### Calculated mean nearest-neighbour distance, minimum direct gap and layer spacing of sheets that contain zirconium

Each row of the table below is one of 7 sheets that contain zirconium. The columns give the mean nearest-neighbour distance, minimum direct gap and layer spacing, which we calculated with optB88-vdW in CP2K.

```
crystal                              form  mean nearest-neighbour distance (Å)  minimum direct gap (eV)  layer spacing (Å)
ZrHfSe2S2                        2 layers                                 2.60                    0.717              6.058
ZrS2       turned 180°, S over a deeper S                                 2.58                    1.645              5.897
ZrHfS4                           3 layers                                 2.55                    1.105              5.829
ZrHf2S6                          2 layers                                 2.55                    1.645              5.834
Zr2PtSnS8                        2 layers                                 2.48                    1.062              5.752
ZrIN                             2 layers                                 2.47                    1.851             10.587
ZrNCl                            2 layers                                 2.35                    2.146              9.215
```

Looking down the mean nearest-neighbour distance column, we found the largest value for ZrHfSe2S2 (2.60 Å) and the smallest for ZrNCl (2.35 Å). When we sorted the crystals by mean nearest-neighbour distance, the minimum direct gap mostly went the other way: where the mean nearest-neighbour distance was larger, the minimum direct gap was usually smaller. Not all crystals followed this. Compared with Zr2PtSnS8, ZrS2 had a larger mean nearest-neighbour distance, 2.58 Å against 2.48 Å, and still a larger minimum direct gap, 1.645 eV against 1.062 eV. The mean nearest-neighbour distance alone did not fix the minimum direct gap. For example, Zr2PtSnS8 (2.48 Å) and ZrIN (2.47 Å) were very close in mean nearest-neighbour distance, but their minimum direct gap values, 1.062 eV and 1.851 eV, were clearly apart.